# A table of longitudinal speed of sound, elastic constant C11 and elastic constant C33 for crystals of three elements

In the table that follows, each of 10 crystals of three elements is listed with its longitudinal speed of sound, elastic constant C11 and elastic constant C33, as calculated in MACE 0.3.16 with MACE-MPA-0.

```
crystal,structure,longitudinal speed of sound (km/s),C11 (GPa),C33 (GPa)
VWAs2,P-3m1,5.89,285.2,406.6
Hf4WC5,R-3m,6.65,563.9,569.0
PbAs2O6,P-31m,5.27,236.1,136.3
MgFeCo2,P4/mmm,5.85,200.7,163.7
Co3Ge2Se2,R-3m,4.76,176.8,129.2
AlW4C3,P6_3/mmc,5.41,402.2,383.2
Ta3GaRu2,P4/mmm,4.64,328.3,276.4
Al2CoRu,P4mm,6.97,319.2,344.8
Ta3Nb5N8,P3m1,7.73,665.1,791.2
Ge3Te2S,I4/mmm,4.06,93.7,123.7
```

Broadly speaking, the crystals with a higher elastic constant C11 are also those with a higher elastic constant C33, though the link is a tendency rather than a rule. Ta3GaRu2 and VWAs2 go against this tendency. Ta3GaRu2 has the higher elastic constant C11 (328.3 GPa against 285.2 GPa), yet its elastic constant C33 is lower: 276.4 GPa against 406.6 GPa. The elastic constant C11 is highest for Ta3Nb5N8, at 665.1 GPa, and lowest for Ge3Te2S, at 93.7 GPa.